### Calculated mean nearest-neighbour distance, shear modulus and Poisson's ratio of crystals that contain nitrogen

For 11 crystals that contain nitrogen, the mean nearest-neighbour distance, shear modulus and Poisson's ratio were computed with r2SCAN+D3(BJ) using VASP 6.6.1, and the results are collected in the following table.

```
crystal,mean nearest-neighbour distance (Å),shear modulus (GPa),Poisson's ratio
InN (wurtzite),2.1570,57,0.325
AlIn3N4 (P-43m),2.0015,68,0.313
Al4PN3 (P-43m),1.9831,96,0.259
AlGaIn2N4 (P-42m),1.9742,81,0.297
GaN (wurtzite),1.9438,115,0.260
Ga3AlN4 (P-43m),1.9086,115,0.266
InBN2 (P-4m2),1.7793,116,0.281
AgCSN (P2_1/m),1.5996,5,0.440
Ag2C2SN2O (Pm),1.4776,5,0.383
Au2C2SN2O (Pm),1.4497,5,0.362
AgCNO (P2_1/m),1.4249,7,0.364
```

In general, the shear modulus is lower where the Poisson's ratio is higher. A counterexample is InBN2, whose Poisson's ratio (0.281) is higher than that of Al4PN3 (0.259) but whose shear modulus (116 GPa) is higher than the value for Al4PN3 (96 GPa). Separating the 4 crystals that contain carbon from the others gives mean shear moduli of 6 GPa and 93 GPa, respectively.